## Density of states near the Fermi level and distance to the site's neighbours for a set of point defects in crystals that contain niobium

The table below lists density of states near the Fermi level and distance to the site's neighbours for 11 point defects in crystals that contain niobium. All values were calculated at the rev-vdW-DF2 level with CP2K.

\begin{tabular}{lrrrr}
\hline
crystal & crystal structure & defect & DOS within 0.4 eV of the Fermi level (states/eV per atom) & mean distance to neighbours (Å) \\
\hline
NbMoS4 & P-6m2 & 25\% Bi & 0.65 & 3.0327 \\
NbSi2 & P6\_222 & 11.1\% V & 0.34 & 2.6656 \\
Hf3Nb2Al3 & P6\_3/mcm & 25\% Sc & 0.83 & 2.8101 \\
HfNbS4 & P-3m1 & 25\% Bi & 0.43 & 3.0686 \\
NbWTe2S2 & P-6m2 & 25\% P & 0.69 & 2.4552 \\
NbMoSeS3 & P3m1 & Br-doped, cell of 24 atoms & 0.29 & 2.6867 \\
Nb2Mo2Se3S5 & P3m1 & 16.7\% Sb & 0.38 & 3.0400 \\
Ta2NbN3 & P-6 & 25\% Bi & 0.25 & 2.4278 \\
NbS2 & R3m & 25\% Sb & 0.45 & 2.7040 \\
Ta3NbS8 & C2/m & 12.5\% P & 0.44 & 2.4769 \\
NbMoSe4 & P-6m2 & Ta-doped, cell of 24 atoms & 0.39 & 2.5944 \\
\hline
\end{tabular}

In this table the density of states near the Fermi level is highest for Hf3Nb2Al3 with 25% Sc and lowest for Ta2NbN3 with 25% Bi, with values of 0.83 states/eV per atom and 0.25 states/eV per atom. Sorting the crystals by density of states near the Fermi level gives no systematic ordering of the distance to the site's neighbours. The 3 crystals that contain selenium have a mean density of states near the Fermi level of 0.35 states/eV per atom. For the others the mean is 0.51 states/eV per atom.